I ran PBEsol+U calculations in Quantum ESPRESSO on 16 crystals that contain titanium to get their mean nearest-neighbour distance and density. The table gives the results. I did not calculate the mean atomic mass. It comes from the chemical formula alone.

| crystal | structure | mean nearest-neighbour distance (Å) | mean atomic mass (u) | density (g/cm³) |
|---|---|---|---|---|
| HfTiPb2O6 | P4mm | 2.08 | 74 | 9.231 |
| PbTiO3 | cubic perovskite | 2.13 | 61 | 8.299 |
| PbTiO3 | R3m | 2.02 | 61 | 8.168 |
| PbTiO3 | P4mm | 2.02 | 61 | 8.101 |
| HfTiO4 | I4_1/a | 1.90 | 48 | 7.643 |
| Zr3TiO8 | P-43m | 2.00 | 37 | 5.793 |
| SrMgHfTiO6 | F-43m | 2.12 | 43 | 5.777 |
| TiGeO4 | Cmmm | 1.91 | 31 | 5.127 |
| TiO2 | P4_2/nmc | 1.90 | 27 | 4.557 |
| Ti3AlN | Pm-3m | 2.24 | 37 | 4.356 |
| TiSiO4 | Cmmm | 1.82 | 23 | 4.242 |
| CaTiO3 | R3m | 1.99 | 27 | 3.909 |
| TiO2 | I4_1/amd | 1.94 | 27 | 3.852 |
| TiSiO4 | I-4m2 | 1.80 | 23 | 3.820 |
| TiGe2O6 | C2 | 1.76 | 32 | 3.521 |
| TiO2 | P3_121 | 1.82 | 27 | 2.213 |

Of all entries, Ti3AlN comes out with the largest mean nearest-neighbour distance (2.24 Å), while TiGe2O6 has the smallest (1.76 Å). Crystals with a higher mean atomic mass mostly have a larger mean nearest-neighbour distance as well, though not without exceptions. PbTiO3 (R3m) does not fit this: its mean atomic mass is higher than that of Ti3AlN (61 u against 37 u), yet its mean nearest-neighbour distance is smaller (2.02 Å against 2.24 Å).